The 10 crystals of space group P4/mmm in the table were treated with HSE06 in VASP 6.6.1, and their band gaps are given as calculated. Structural relaxation preceded these calculations and used PBEsol. The column of mean atomic mass is fixed by the composition and does not depend on the calculations.

| crystal | band gap (eV) | mean atomic mass (u) |
|---|---|---|
| Na2BrCl | 5.897 | 40 |
| Mg4GeSn | 0.279 | 48 |
| Rb2PdCl4 | 3.322 | 60 |
| SrHf2PbO6 | 4.525 | 75 |
| ScPb2BiO6 | 1.114 | 76 |
| HfMoN2 | 0.000 | 76 |
| CsRbSr2I6 | 4.499 | 116 |
| Rb2ClF | 6.667 | 56 |
| RbHf2GaO6 | 3.294 | 61 |
| CaTi2PbO6 | 2.690 | 44 |

Among these crystals, the band gap is largest for Rb2ClF (6.667 eV) and smallest for HfMoN2 (0.000 eV). No consistent trend links the mean atomic mass to the band gap here. Averaged over the 3 crystals that contain chlorine, the band gap is 5.295 eV, against 2.343 eV for the rest.